## Computed band gap and ionisation energy for films that contain tin

This brief covers 11 films that contain tin. Their band gap and ionisation energy, as listed in the table, were calculated with LDA in SIESTA 5.4.2. All calculations start from geometries previously relaxed with r2SCAN.

| crystal | crystal structure | film | band gap (eV) | ionisation energy (eV) |
|---|---|---|---|---|
| Si5Sn(010) | Imm2 | 11.9 Å, H-capped | 0.6 | 4.350 |
| IrSnSe(100) | P2_1/c | 11.8 Å | 0.2 | 4.352 |
| SnPb4S5(010) | Immm | 8.7 Å | 0.7 | 4.478 |
| SnPb4TeS4(11-20) | R3m | 4.2 Å | 1.3 | 4.681 |
| Si3Sn(001) | Cmcm | 8.0 Å, H-capped | 1.1 | 4.768 |
| GeSnSb2Te5(010) | Cm | 12.4 Å | 0.6 | 4.775 |
| GeSnSeS(11-20) | R3m | 8.0 Å | 0.9 | 4.886 |
| Ge4SnTe4Se(11-20) | R3m | 6.3 Å | 0.7 | 5.209 |
| Sr2HfSnO6(100) | I4/m | 5.7 Å | 3.0 | 5.381 |
| Ge2SnO6(001) | C2/c | 5.3 Å | 1.3 | 7.294 |
| SnSiO4(110) | C222_1 | 15.4 Å | 2.5 | 8.533 |

- The band gap ranges from 0.2 eV for IrSnSe(100) to 3.0 eV for Sr2HfSnO6(100).
- The table shows a tendency for band gap and ionisation energy to increase together: where the band gap is larger, the ionisation energy is mostly higher.
- The tendency does not hold for SnPb4TeS4(11-20) and Ge4SnTe4Se(11-20). Although SnPb4TeS4(11-20) has a larger band gap (1.3 eV, against 0.7 eV for Ge4SnTe4Se(11-20)), its ionisation energy of 4.681 eV is lower than the 5.209 eV of Ge4SnTe4Se(11-20).
- Separating the table into the 3 crystals that contain oxygen and the rest gives mean values of band gap of 2.3 eV and 0.8 eV, respectively.